### Crystals that contain indium: Young's modulus, elastic constant C12 and band gap

Below are the Young's modulus, elastic constant C12 and band gap of 8 crystals that contain indium, all computed with r2SCAN+rVV10 using the unnamed code.

| crystal | Young's modulus (GPa) | C12 (GPa) | band gap (eV) |
|---|---|---|---|
| In2O3 (R-3) | 171 | 134 | 1.8 |
| YIn2N3 (P-3m1) | 254 | 114 | 1.4 |
| ScInGe2S5 (P3m1) | 36 | 44 | 0.0 |
| In3As2P (P3m1) | 79 | 44 | 0.4 |
| In2SbP (P3m1) | 65 | 41 | 0.0 |
| Ga2In3P5 (I-4m2) | 104 | 31 | 1.3 |
| In4Se3S (P3m1) | 40 | 25 | 0.9 |
| In4TeSe2S (P3m1) | 38 | 24 | 0.7 |

On the whole, the band gap is larger where the Young's modulus is higher. Not all crystals follow this. In3As2P has a higher Young's modulus than In4Se3S (79 GPa against 40 GPa) but a smaller band gap (0.4 eV against 0.9 eV).